We calculated the surface energy and work function of 9 films with (0001) faces. The method was PBE, and the program was GPAW 26.7.0.

\begin{tabular}{lrrrr}
\hline
crystal & crystal structure & film & surface energy (J/m²) & work function (eV) \\
\hline
Pd(0001) & hcp & 9.3 Å & 1.243 & 5.247 \\
NbCo3(0001) & P6\_3/mmc & 4.1 Å & 2.557 & 4.653 \\
Te(0001) & P3\_121 & 7.9 Å & 0.531 & 4.613 \\
Al3Ni2(0001) & P-3m1 & 19.6 Å & 1.672 & 4.234 \\
Zr(0001) & hcp & 10.3 Å & 1.620 & 4.172 \\
Al(0001) & P6\_3/mmc & 16.5 Å & 0.819 & 4.093 \\
TiW4(0001) & R-3m & 13.8 Å & 3.253 & 4.075 \\
NbC(0001) & P6\_3/mmc & 11.1 Å & 1.901 & 3.684 \\
Tl(0001) & hcp & 11.1 Å & 0.284 & 3.424 \\
\hline
\end{tabular}

Within this set, the work function does not follow the surface energy in any evident way. The surface energy of TiW4(0001) is the highest in this set, at 3.253 J/m². At the other end, Tl(0001) has a surface energy of 0.284 J/m².